Using VASP 6.6.1 with HSE06+D3(BJ), the minimum direct gap, ionisation energy and electron affinity were calculated for 16 films with (11-20) faces. The table shows the results. The crystal structures were relaxed beforehand with PBE, a different method from the one used for these values.

```
crystal            crystal structure    film  minimum direct gap (eV)  ionisation energy (eV)  electron affinity (eV)
LiCl(11-20)                 wurtzite   9.8 Å                     7.15                   8.568                   1.415
MgZnO2(11-20)                   P3m1   9.9 Å                     3.67                   6.896                   3.228
Al4AsP3(11-20)                   R3m   3.9 Å                     3.02                   6.439                   3.484
CuCl(11-20)                 wurtzite   7.6 Å                     3.12                   6.299                   3.181
ZnGeN2(11-20)                    R3m   9.7 Å                     1.22                   6.067                   4.871
Al2AsP(11-20)                    R3m   7.9 Å                     2.29                   6.007                   4.044
InN(11-20)                  wurtzite   7.1 Å                     1.33                   5.982                   4.701
ZnCdTe2(11-20)                   R3m   9.0 Å                     2.29                   5.805                   3.513
Al3SbAsP(11-20)                 P3m1   8.2 Å                     1.84                   5.572                   4.020
GaInAs2(11-20)                  P3m1   8.4 Å                     1.75                   5.496                   3.748
In3As2P(11-20)                  P3m1   8.6 Å                     1.56                   5.425                   3.863
Ga2SiTe(11-20)                  P3m1   6.2 Å                     1.37                   5.331                   4.255
GaInSb2(11-20)                  P3m1   9.1 Å                     1.54                   5.124                   3.652
AlGaBiSb(11-20)                  R3m   6.7 Å                     0.62                   4.746                   4.492
Sr2AgAuBi2(11-20)              P-6m2   9.8 Å                     0.66                   4.053                   3.396
Na6BiSb(11-20)                 P-6m2  13.6 Å                     0.45                   3.780                   3.333
```

On the whole, the ionisation energy is higher where the minimum direct gap is larger. Compare GaInAs2(11-20) with ZnGeN2(11-20). The minimum direct gap of GaInAs2(11-20) is larger (1.75 eV against 1.22 eV), while its ionisation energy is lower (5.496 eV against 6.067 eV). The minimum direct gap ranges from 0.45 eV for Na6BiSb(11-20) to 7.15 eV for LiCl(11-20).